For 13 crystals that contain tungsten, we calculated the minimum direct gaps with PBEsol in Quantum ESPRESSO, and the results are gathered in the table below. All structures had first been relaxed with rev-vdW-DF2, and the calculations were then done on those structures. The mean atomic mass follows from the formula and does not depend on the calculations.

| crystal | mean atomic mass (u) | minimum direct gap (eV) |
|---|---|---|
| W4TeSe5S2 (P3m1) | 110.16 | 0.453 |
| WMo3Te6Se2 (P-6m2) | 116.27 | 0.572 |
| W4Te7Se (P3m1) | 142.29 | 0.640 |
| WMoTe2Se2 (P3m1) | 115.49 | 0.684 |
| WMo3Te8 (Imm2) | 124.37 | 0.867 |
| WMoTe4 (P-6m2) | 131.70 | 0.917 |
| WTe2 (P6_3/mmc) | 146.35 | 0.999 |
| WMo3Se8 (Imm2) | 91.95 | 1.155 |
| WMo3S8 (Imm2) | 60.68 | 1.492 |
| WSeS (R3m) | 98.29 | 1.735 |
| WCl2O2 (Pmc2_1) | 57.35 | 1.893 |
| WMo3O12 (Pm) | 41.48 | 2.231 |
| WSiGe2O8 (P3) | 40.43 | 3.122 |

Crystals with a higher mean atomic mass mostly have a smaller minimum direct gap, although this is a tendency rather than a strict rule. Compare WTe2 with W4TeSe5S2. Although the mean atomic mass of WTe2 (146.35 u) is higher than that of W4TeSe5S2 (110.16 u), the minimum direct gap of WTe2 (0.999 eV) is larger than that of W4TeSe5S2 (0.453 eV). A word of caution: such calculations say nothing about whether all of these crystals can be made, and some of them exist only on paper.